### Formation energy and mean nearest-neighbour distance for a set of crystals of space group R3m

We calculated the formation energy and mean nearest-neighbour distance of 15 crystals of space group R3m with PBEsol. The calculations used VASP 6.6.1. The table gives the results. The mean atomic mass follows directly from the composition. It is not computed.

| crystal | formation energy (eV/atom) | mean nearest-neighbour distance (Å) | mean atomic mass (u) |
|---|---|---|---|
| SiPbBi2 | 0.383 | 2.8656 | 163.31 |
| ZnPb4Te4Se | -0.329 | 3.0294 | 148.36 |
| Hg5Te2Se2S | -0.148 | 2.6718 | 144.82 |
| Cd2Hg6Te6SeS | -0.202 | 2.6971 | 144.06 |
| TlSbPBr | -0.288 | 2.8765 | 109.25 |
| YSbTeSe | -0.667 | 2.9218 | 104.31 |
| GaIn6Sb2As5 | -0.136 | 2.6274 | 98.34 |
| Cd5Te2SeS2 | -0.473 | 2.6235 | 96.03 |
| CsLaAsCl | -1.487 | 3.1217 | 95.55 |
| Al2Ga5Bi3As4 | -0.100 | 2.5281 | 94.94 |
| BaSnNCl | -0.821 | 2.7016 | 76.37 |
| Cd3GeS4 | -0.478 | 2.5657 | 67.26 |
| Al3Ga4As7 | -0.364 | 2.4538 | 63.16 |
| Al8Sb4As3P | -0.238 | 2.4919 | 59.91 |
| Al5B2As7 | -0.135 | 2.2929 | 48.64 |

Crystals with a higher mean atomic mass tend to have a larger mean nearest-neighbour distance. Compare Hg5Te2Se2S with CsLaAsCl. The mean atomic mass of Hg5Te2Se2S is higher, at 144.82 u against 95.55 u. But its mean nearest-neighbour distance is smaller, at 2.6718 Å against 3.1217 Å. CsLaAsCl has the largest mean nearest-neighbour distance, 3.1217 Å. Al5B2As7 has the smallest mean nearest-neighbour distance, 2.2929 Å.

The results do not establish that all these crystals can be prepared. A number of them are known only in theory.